### Calculated density of states near the Fermi level, volume per atom and density of crystals that contain nitrogen

We calculated the density of states near the Fermi level, volume per atom and density of 11 crystals that contain nitrogen with optB88-vdW in VASP 6.6.1. The results are collected in the table.

```json
[
  {"crystal": "SrZn2N2", "structure": "P2/m", "DOS within 0.2 eV of the Fermi level (states/eV per atom)": 0.21, "volume per atom (Å³)": 15.1, "density (g/cm³)": 5.44},
  {"crystal": "TiMoN", "structure": "I4_1md", "DOS within 0.2 eV of the Fermi level (states/eV per atom)": 0.75, "volume per atom (Å³)": 12.1, "density (g/cm³)": 7.23},
  {"crystal": "ScV2BrN2", "structure": "P-6m2", "DOS within 0.2 eV of the Fermi level (states/eV per atom)": 0.78, "volume per atom (Å³)": 13.2, "density (g/cm³)": 5.35},
  {"crystal": "Ga2SbN", "structure": "P3m1", "DOS within 0.2 eV of the Fermi level (states/eV per atom)": 0.37, "volume per atom (Å³)": 19.9, "density (g/cm³)": 5.75},
  {"crystal": "AlAsPN", "structure": "Pmm2", "DOS within 0.2 eV of the Fermi level (states/eV per atom)": 0.20, "volume per atom (Å³)": 16.1, "density (g/cm³)": 3.78},
  {"crystal": "NbCrN2", "structure": "P-6m2", "DOS within 0.2 eV of the Fermi level (states/eV per atom)": 0.66, "volume per atom (Å³)": 9.8, "density (g/cm³)": 7.33},
  {"crystal": "Y6Al2N", "structure": "Fm-3m", "DOS within 0.2 eV of the Fermi level (states/eV per atom)": 0.74, "volume per atom (Å³)": 24.3, "density (g/cm³)": 4.57},
  {"crystal": "ZrTi3N4", "structure": "P-6m2", "DOS within 0.2 eV of the Fermi level (states/eV per atom)": 0.36, "volume per atom (Å³)": 10.2, "density (g/cm³)": 5.90},
  {"crystal": "TaCrN2", "structure": "P4/mmm", "DOS within 0.2 eV of the Fermi level (states/eV per atom)": 0.47, "volume per atom (Å³)": 10.0, "density (g/cm³)": 10.83},
  {"crystal": "Hf3TiN4", "structure": "P4/mmm", "DOS within 0.2 eV of the Fermi level (states/eV per atom)": 0.37, "volume per atom (Å³)": 11.2, "density (g/cm³)": 11.81},
  {"crystal": "Hf4TiN5", "structure": "R-3m", "DOS within 0.2 eV of the Fermi level (states/eV per atom)": 0.34, "volume per atom (Å³)": 11.3, "density (g/cm³)": 12.26}
]
```

For these crystals, the density of states near the Fermi level and the volume per atom appear unrelated. With nearly equal density of states near the Fermi level, 0.75 states/eV per atom for TiMoN and 0.74 states/eV per atom for Y6Al2N, the two crystals still differ clearly in volume per atom, 12.1 Å³ compared with 24.3 Å³.